This table collects the calculated shear modulus, bulk modulus, band gap and Poisson's ratio of 7 crystals that contain selenium. All values come from PBEsol calculations carried out in ABINIT 10.8.3.

| crystal | shear modulus (GPa) | bulk modulus (GPa) | band gap (eV) | Poisson's ratio |
|---|---|---|---|---|
| HgSe (zinc blende) | 14.4 | 51.24 | 0.000 | 0.3713 |
| Li2Se (antifluorite) | 27.0 | 35.21 | 2.804 | 0.1949 |
| Se3S (Im-3m) | 12.0 | 85.97 | 0.000 | 0.4334 |
| MgZn2Se2S (I-4m2) | 23.5 | 62.47 | 1.824 | 0.3330 |
| Zn3HgSeS3 (P3m1) | 27.0 | 69.04 | 0.780 | 0.3273 |
| PbSe (rock salt) | 30.4 | 53.89 | 0.172 | 0.2626 |
| ZnAl2Se4 (I-4) | 25.7 | 41.76 | 2.192 | 0.2446 |

On the whole, a higher Poisson's ratio goes with a smaller band gap. MgZn2Se2S is an exception: its Poisson's ratio is higher than that of PbSe (0.3330 against 0.2626), yet its band gap is larger (1.824 eV against 0.172 eV).